r2SCAN+SOC calculations performed in the unnamed code provide the lattice parameter a, minimum optical phonon frequency and maximum zone-centre phonon frequency without LO shift of the 7 crystals with the wurtzite structure collected here. The mean atomic mass is included for reference. It is derived from the formula rather than from the calculations.

| crystal | a (Å) | mean atomic mass (u) | min. optical phonon at Γ (cm⁻¹) | max. phonon at Γ, no LO shift (cm⁻¹) |
|---|---|---|---|---|
| CdTe | 4.632 | 120.0 | 28 | 141.8 |
| CdSe | 4.339 | 95.7 | 34 | 184.0 |
| CdS | 4.163 | 72.2 | 42 | 295.4 |
| InN | 3.547 | 64.4 | 87 | 573.3 |
| GaN | 3.183 | 41.9 | 142 | 696.9 |
| AlN | 3.107 | 20.5 | 249 | 739.6 |
| BN | 2.544 | 12.4 | 487 | 1144.9 |

- BN and CdTe mark the two ends of the minimum optical phonon frequency range, at 487 cm⁻¹ and 28 cm⁻¹ respectively.
- The order of the crystals by minimum optical phonon frequency and by maximum zone-centre phonon frequency without LO shift is identical, without exception.
- Descending the group gives BN 487 cm⁻¹, AlN 249 cm⁻¹, GaN 142 cm⁻¹, InN 87 cm⁻¹, that is, a minimum optical phonon frequency that diminishes with every step.